Calculated gap between filled and empty levels and maximum atomic spin moment of point defects in crystals that contain manganese

The table below lists the gap between filled and empty levels and maximum atomic spin moment of 11 point defects in crystals that contain manganese. All values were calculated with WC in SIESTA. Keep in mind that the structures were first relaxed with PBEsol, and only then were the values calculated with another method.

| crystal | crystal structure | defect | gap between filled and empty levels (eV) | max. spin moment of an atom (μB) |
|---|---|---|---|---|
| MnNiF4 | Cmmm | F vacancy (next to 2 Mn and 1 Ni), cell of 23 atoms | 0.088 | 4.54 |
| LiMnO2 | Fddd | H interstitial, cell of 33 atoms | 0.174 | 4.22 |
| BaMnO3 | cubic perovskite | O interstitial, cell of 41 atoms | 0.079 | 2.46 |
| MnBi2Te4 | – | Bi-on-Te antisite (next to 3 Mn), sheet, cell of 28 atoms | 0.000 | 4.47 |
| K2MnF4 | I4/mmm | H interstitial, cell of 29 atoms | 0.342 | 4.52 |
| Ba2TiMnO6 | Fm-3m | Na-doped, cell of 40 atoms | 0.000 | 2.34 |
| Mn3Cd2Te5 | R3m | Bi-doped, cell of 30 atoms | 0.048 | 4.73 |
| K6MnO4 | P6_3mc | O vacancy (8-fold site), cell of 43 atoms | 0.000 | 4.14 |
| MnCuO2 | P-1 | Li-doped, cell of 32 atoms | 0.438 | 3.43 |
| Mn2FeCuO6 | R3 | Cu vacancy, cell of 39 atoms | 0.000 | 3.74 |
| MnS | R-3m | Ag-doped, cell of 28 atoms | 0.000 | 4.08 |

The gap between filled and empty levels does not follow the maximum atomic spin moment in any clear way for these crystals. The Bi-on-Te antisite in MnBi2Te4 and the H interstitial in K2MnF4 have nearly the same maximum atomic spin moment (4.47 μB and 4.52 μB), but clearly different values of the gap between filled and empty levels: 0.000 eV and 0.342 eV.